Data set on crystals of three elements: formation energy and effective electron mass

In the table, 11 crystals of three elements are listed together with their formation energy and effective electron mass, obtained from PBEsol calculations performed in VASP 6.6.1.

```
crystal           formation energy (eV/atom)  electron mass (mₑ)
MgZrO3 (Pnma)                          -3.14                1.05
RbNa3F4 (Pm-3m)                        -2.57                0.55
TiSnO3 (P2_1/m)                        -2.40                3.56
Hf2N2O (P-3m1)                         -2.25                0.51
Y4InN5 (Immm)                          -1.47                0.26
Zr2SiN4 (I-42d)                        -1.46                0.59
Al7InN8 (P4/mmm)                       -1.11                0.47
AlIn2N3 (Imm2)                         -0.48                0.09
Al4SbAs3 (Cm)                          -0.33                0.12
Be4CdTe5 (I-4m2)                       -0.32                0.37
GaIn5P6 (P31m)                         -0.23                0.06
```

In general, the formation energy is lower where the effective electron mass is larger. This does not hold for Zr2SiN4 compared with Hf2N2O. With a larger effective electron mass, 0.59 mₑ versus 0.51 mₑ, Zr2SiN4 nonetheless has a higher formation energy, -1.46 eV/atom versus -2.25 eV/atom. The lowest formation energy was calculated for MgZrO3, -3.14 eV/atom, whereas GaIn5P6 reaches the highest formation energy in the set, -0.23 eV/atom.